For 9 crystals of three elements, the minimum optical phonon frequency and maximum zone-centre phonon frequency without LO shift were calculated with SevenNet-l3i5 using SevenNet, and the results are collected in the following table.

| crystal | structure | min. optical phonon at Γ (cm⁻¹) | max. phonon at Γ, no LO shift (cm⁻¹) |
|---|---|---|---|
| Mo2AlC | P-6m2 | 122 | 537.4 |
| CdCuO2 | R3m | 58 | 447.4 |
| CaAu2Si2 | I4/mmm | 42 | 436.0 |
| Na3LiS4 | P-6m2 | -44 | 435.3 |
| ZrTi3S8 | C222 | -93 | 419.4 |
| CoPtSi2 | Pmn2_1 | 51 | 395.2 |
| LiAl2Cu2 | P4/nmm | 56 | 367.1 |
| CaAl2Ga2 | C2/m | 46 | 364.1 |
| V2ZnAl | P4/mmm | 144 | 336.9 |

Within this set, the maximum zone-centre phonon frequency without LO shift and the minimum optical phonon frequency do not follow each other in any clear way. Of all the entries, Mo2AlC reaches the highest maximum zone-centre phonon frequency without LO shift and V2ZnAl the lowest maximum zone-centre phonon frequency without LO shift, at 537.4 cm⁻¹ and 336.9 cm⁻¹ respectively. Imaginary phonon frequencies appear in the table with a negative sign. Their presence indicates that the structure, as given, is not a stable form.